**Crystals that contain antimony: net spin moments per atom**

Using VASP and r2SCAN, the net spin moments per atom were calculated for 9 crystals that contain antimony, as listed in the table below. Each crystal structure had first been relaxed with rev-vdW-DF2, and these calculations build on that. The column for the mean atomic mass is taken from the formula rather than from the calculations.

```
crystal             mean atomic mass (u)  net moment per atom (μB)
MnSbSe3 (C2/m)                        83                      0.00
MnSbO3 (P4mm)                         45                      0.00
FeSbO3 (P4mm)                         45                      0.00
Ni2SbPS6 (P31m)                       46                      0.20
VGe2SbTe5 (P3m1)                     106                      0.24
V2SbTe2 (P6_3/mmc)                    96                      0.64
Cr2SbIBr2 (Pmm2)                      85                      1.10
Mn2Sb2Te5 (P-3m1)                    110                      1.11
CrSbI (P-6m2)                        100                      1.12
```

The net spin moment per atom mostly rises along with the mean atomic mass. It does not hold for VGe2SbTe5 and Cr2SbIBr2. Here the crystal with the higher mean atomic mass, VGe2SbTe5 (106 u against 85 u), is also the one whose net spin moment per atom is smaller (0.24 μB against 1.10 μB). Keep in mind that these calculations say nothing about whether each crystal can be made. Some are known only from calculations.